Here we list 9 crystals that contain tellurium together with their band gaps. The values are results of revPBE+D3(BJ) calculations that we run in VASP. A relaxation with PBEsol provides the crystal structures for these calculations. The formula gives the mean atomic mass, so no calculation enters it.

| crystal | structure | band gap (eV) | mean atomic mass (u) |
|---|---|---|---|
| Ba3SrTe4 | Pm-3m | 1.644 | 126 |
| ZnCd2Te3 | Imm2 | 0.974 | 112 |
| Zn5TeSeS3 | Imm2 | 1.323 | 63 |
| ZnCd3Te4 | Cm | 0.948 | 114 |
| Zn5TeSeS3 | C222 | 1.511 | 63 |
| Si2SnTe8C | P3m1 | 0.000 | 101 |
| ZnCd2Te3 | Cc | 1.010 | 112 |
| AlAuTe2 | R3m | 0.000 | 120 |
| ZnCd2Te3 | Cm | 0.925 | 112 |

We find no clear link between band gap and mean atomic mass in these data. A mean band gap of 1.115 eV holds for the 6 crystals that contain zinc, against 0.548 eV for the remaining ones.